Formation energy, volume per atom and density of crystals of four elements

For 16 crystals of four elements, the formation energy, volume per atom and density were calculated at the PBE level using the unnamed plane-wave code. The results are collected in the following table.

```
crystal	structure	formation energy (eV/atom)	volume per atom (Å³)	density (g/cm³)
Zr2V2WMo	C2/m	-0.1022	17.53	8.90
BaSrTa2O6	Amm2	-2.6970	13.67	8.30
La2Ga5In5Pt	I-4m2	-0.3781	24.44	7.30
La2AlGa3Ni2	Cmmm	-0.6287	20.11	6.52
HfTi4Al2N7	R3m	-1.4985	9.63	6.43
AlIn2SbN4	I-4	0.0491	15.26	5.91
NaLuTi2O6	Amm2	-2.9226	11.86	5.46
Li2Pd3SeO8	R-3m	-0.7433	11.85	5.41
In6SbAs2P3	P31m	-0.1906	29.03	5.02
Ga4SbAsP2	Pm	-0.2794	23.79	4.69
NaSc3HgAs4	P-43m	-0.5304	27.62	4.40
Ni3Cu3P4Cl4	Imm2	-0.1556	17.33	4.33
LiMn4CuS8	F-43m	-0.6765	16.62	3.90
AlGa2InP4	Pm	-0.4123	22.20	3.79
Ca3ZrAs2C	P-6m2	-0.5243	24.55	3.61
NaLiAl2O4	C222_1	-2.6210	11.91	2.58
```

- The highest density in the table belongs to Zr2V2WMo, with 8.90 g/cm³. The lowest belongs to NaLiAl2O4, with 2.58 g/cm³.
- No clear trend connects the density with the volume per atom for these crystals.
- The relation used throughout is that density equals mean atomic mass over volume per atom, where u and Å³ are converted to g/cm³ by the factor 1.6605.
- Averaged over the 3 crystals that contain lithium, the density is 3.96 g/cm³, compared with 5.74 g/cm³ for the remaining crystals.